We consider 20 crystals of four elements. Their Poisson's ratio and formation energy, given in the table, are results of MACE-MPA-0 calculations carried out in MACE 0.3.16. The column of mean atomic masses is derived from the formulas and not from the calculations.

| crystal | structure | Poisson's ratio | formation energy (eV/atom) | mean atomic mass (u) |
|---|---|---|---|---|
| Na7AgB4O10 | P1 | 0.3149 | -2.09 | 21.46 |
| Mg2TiSiO6 | R3 | 0.2659 | -2.91 | 22.06 |
| ScAl6GaN8 | C2/m | 0.2290 | -1.13 | 24.29 |
| Ti2SiGeO8 | C2 | 0.2533 | -2.76 | 27.04 |
| KInP2O7 | C2 | 0.2864 | -2.29 | 29.81 |
| Si2SnS3O3 | P1 | 0.2620 | -1.40 | 35.45 |
| CsRbCl2O6 | R3m | 0.2937 | -0.94 | 38.53 |
| Sr2ScRuO6 | Fm-3m | 0.2829 | -2.61 | 41.73 |
| SrSc4PbO8 | Amm2 | 0.2839 | -3.18 | 43.05 |
| BaCaRu2O6 | P4/mmm | 0.3673 | -1.84 | 47.55 |
| NaLaSn2O6 | Pmm2 | 0.2883 | -2.24 | 49.53 |
| YScTa2O8 | P1 | 0.3083 | -3.33 | 51.98 |
| CaPt3PbO8 | R3m | 0.3759 | -1.19 | 73.89 |
| Ta3Nb3CN5 | Cm | 0.2829 | -0.99 | 75.30 |
| La2Al6AuPt | Cm | 0.2747 | -0.77 | 83.18 |
| Mn3CoIr2Ge6 | Cmmm | 0.2784 | -0.14 | 87.00 |
| Sr2CaPbO | P4/mmm | 0.2022 | -1.54 | 87.70 |
| Sr6SnPbO2 | Fm-3m | 0.1973 | -1.54 | 88.36 |
| MgHf4Al6Au | C2/m | 0.2456 | -0.41 | 91.43 |
| NiPtIr2Si4 | Pm | 0.2951 | -0.65 | 93.82 |

No clear tendency links the Poisson's ratio with the formation energy in this set of crystals. Although the Poisson's ratio of SrSc4PbO8, 0.2839, is close to that of Ta3Nb3CN5, 0.2829, their formation energies differ clearly: -3.18 eV/atom against -0.99 eV/atom.

For the 4 crystals that contain strontium, the mean Poisson's ratio amounts to 0.2416, compared with 0.2889 for the remainder of the table. The highest Poisson's ratio in the table belongs to CaPt3PbO8 (0.3759), the lowest to Sr6SnPbO2 (0.1973).